I ran PBE calculations in VASP 6.6.1 on 7 boron vacancies in crystals that contain nitrogen to get their maximum shift of a host atom, gap between filled and empty levels and outward shift of the neighbours. The table gives the results.

| crystal | crystal structure | defect | max. shift of a host atom (Å) | gap between filled and empty levels (eV) | mean outward shift of neighbours (Å) |
|---|---|---|---|---|---|
| Al5BN6 | R3 | B vacancy, cell of 47 atoms | 0.44 | 0.579 | 0.4 |
| B2AsN | P-4m2 | B vacancy, cell of 31 atoms | 0.36 | 0.000 | 0.4 |
| AlBN2 | Cm | B vacancy (site 2 of 2), −0.5% biaxial strain in the (001) plane, cell of 31 atoms | 0.29 | 0.000 | 0.2 |
| BN | wurtzite | B vacancy, +2.4% biaxial strain in the (0001) plane, cell of 47 atoms | 0.19 | 0.543 | 0.2 |
| AlB5N6 | P31m | B vacancy (site 2 of 2), cell of 35 atoms | 0.18 | 0.291 | 0.1 |
| B2PN | P-4m2 | B vacancy, cell of 31 atoms | 0.30 | 0.000 | 0.0 |
| Na3BN2 | P2_1/c | B vacancy, cell of 23 atoms | 1.76 | 0.069 | −0.8 |

The gap between filled and empty levels and the outward shift of the neighbours appear unrelated here.